## Table of crystals with the antifluorite structure with density of states near the Fermi level and Fermi velocity

I computed density of states near the Fermi level and Fermi velocity for 13 crystals with the antifluorite structure with PBEsol, using FLEUR. The results are in the table. The mean atomic mass follows from the formula alone.

```
crystal,DOS within 0.2 eV of the Fermi level (states/eV per atom),mean Fermi velocity (×10⁵ m/s),mean atomic mass (u)
Al2Cu,0.28,11.4,39.17
Al2Au,0.30,10.9,83.64
Rh2P,0.31,8.8,78.93
In2Cu,0.34,12.7,97.73
Ga2Pt,0.38,10.6,111.51
In2Pt,0.38,11.4,141.57
Ag2Sn,0.39,11.4,111.48
Al2Pt,0.39,10.0,83.01
Co2P,0.52,4.9,49.61
Pd2Si,0.58,5.6,80.31
Li2Sn,0.65,6.5,44.20
Pt2P,0.94,3.8,140.38
V2Co,1.71,2.3,53.61
```

Where the Fermi velocity is higher, the density of states near the Fermi level is mostly lower. Compare Ag2Sn and Rh2P. The Fermi velocity of Ag2Sn is higher (11.4 ×10⁵ m/s against 8.8 ×10⁵ m/s), but its density of states near the Fermi level, 0.39 states/eV per atom, is higher than that of Rh2P, 0.31 states/eV per atom. The density of states near the Fermi level is highest for V2Co, with 1.71 states/eV per atom, and lowest for Al2Cu, with 0.28 states/eV per atom.